Values for density, Fermi velocity, formation energy and volume per atom of 7 crystals of space group C2/m that contain silver come from PBE calculations run in VASP.

| crystal | density (g/cm³) | mean Fermi velocity (×10⁵ m/s) | formation energy (eV/atom) | volume per atom (Å³) |
|---|---|---|---|---|
| CoCu2Ag | 9.2 | 2.98 | 0.2520 | 13.29 |
| Al2NiAg | 6.2 | 6.72 | -0.2008 | 14.65 |
| Al3Ag | 4.7 | 11.16 | 0.0059 | 16.85 |
| NiAg2Hg | 11.6 | 6.49 | 0.1607 | 16.99 |
| Ga2InAg | 7.3 | 12.12 | 0.0279 | 20.55 |
| InAg | 8.5 | 11.72 | 0.0205 | 21.81 |
| InAgSb2 | 7.5 | 9.44 | 0.1309 | 25.72 |

Where the density is higher, the formation energy is mostly higher as well. Compare Al2NiAg and Al3Ag: the density of Al2NiAg is higher (6.2 g/cm³ against 4.7 g/cm³), while its formation energy is lower (-0.2008 eV/atom against 0.0059 eV/atom).